Below you'll find 17 films with (100) faces with their work function and density of states near the Fermi level. These are calculated values. The method was LDA, run in SIESTA. Before these calculations, the structures were relaxed with PBEsol.

\begin{tabular}{lrrrr}
\hline
crystal & crystal structure & film & work function (eV) & DOS within 0.2 eV of the Fermi level (states/eV per atom) \\
\hline
VMnO4(100) & Cmmm & 9.4 Å & 6.56 & 0.49 \\
Ni3Pd(100) & Pmmn & 4.1 Å & 5.36 & 1.94 \\
W2MoSi6(100) & C2/m & 5.9 Å & 4.97 & 0.47 \\
NiPdGe2(100) & Pmn2\_1 & 3.5 Å & 4.96 & 0.61 \\
WSiGe(100) & I4mm & 11.4 Å & 4.89 & 0.52 \\
NiPdSi2(100) & Pmn2\_1 & 8.5 Å & 4.83 & 0.40 \\
NiPtSi2(100) & Pmn2\_1 & 5.3 Å & 4.81 & 0.45 \\
TiPtSi2(100) & Pmn2\_1 & 4.0 Å & 4.74 & 0.62 \\
Co2Sb(100) & P4/nmm & 5.6 Å & 4.57 & 1.34 \\
ZrNiSi2(100) & Pmn2\_1 & 3.9 Å & 4.35 & 0.45 \\
TiGeSb(100) & P4/nmm & 9.2 Å & 4.31 & 0.71 \\
TiAl3(100) & I4/mmm & 9.5 Å & 4.22 & 0.71 \\
Hf4CuAg(100) & C2/m & 22.7 Å & 3.56 & 0.94 \\
NaMnSb(100) & P4/nmm & 10.8 Å & 3.41 & 0.78 \\
YMnAl(100) & P4/nmm & 6.3 Å & 3.24 & 0.83 \\
Ti8CN3(100) & Cmmm & 3.5 Å & 3.13 & 0.99 \\
Rb4K11Ba6Sb9(100) & – & 9 Å, Rb at the surface & 1.78 & 0.24 \\
\hline
\end{tabular}

- Sorting by work function doesn't bring the density of states near the Fermi level into any clear order.
- The 4 crystals that contain antimony have a mean work function of 3.52 eV. The others average 4.59 eV.
- VMnO4(100) comes out with the largest work function, 6.56 eV. At the other end is Rb4K11Ba6Sb9(100), with 1.78 eV.